The values in this table come from PBE calculations in GPAW and cover the density of states near the Fermi level and defect formation energy of 11 platinum vacancies.

```
crystal     crystal structure                                                defect  DOS within 0.4 eV of the Fermi level (states/eV per atom)  defect formation energy (eV)
PtIrW2                   Pmm2                          Pt vacancy, cell of 31 atoms                                                       0.64                          3.52
BaPtSi                  P2_13                          Pt vacancy, cell of 23 atoms                                                       0.35                          3.00
NiPt3Si4                 I4mm           Pt vacancy (10-fold site), cell of 31 atoms                                                       0.30                          2.38
PdPtSi           half-Heusler                          Pt vacancy, cell of 23 atoms                                                       0.42                          1.92
PdPtTe2Se2                 Pm                          Pt vacancy, cell of 23 atoms                                                       0.45                          1.85
Pt3Te4                   R-3m           Pt vacancy (next to 6 Te), cell of 27 atoms                                                       0.48                          1.82
GaCu6Pt                P4/mmm                          Pt vacancy, cell of 31 atoms                                                       0.34                          1.56
Hg4Pt                   Im-3m                          Pt vacancy, cell of 24 atoms                                                       0.34                          1.13
CuPt                   P4/mmm  Pt vacancy (next to 4 Cu and 8 Pt), cell of 23 atoms                                                       0.73                          1.05
Pt                        fcc                          Pt vacancy, cell of 26 atoms                                                       1.50                          0.73
PdPtGe                     Pm            Pt vacancy (site 1 of 3), cell of 26 atoms                                                       0.25                          0.47
```

The Pt vacancy in PtIrW2 has the highest defect formation energy in the table, at 3.52 eV, and the Pt vacancy in PdPtGe the lowest, at 0.47 eV. We find no clear link between the density of states near the Fermi level and the defect formation energy in this set. Averaged over the 3 crystals that contain silicon, the defect formation energy is 2.43 eV, compared with 1.52 eV for the rest.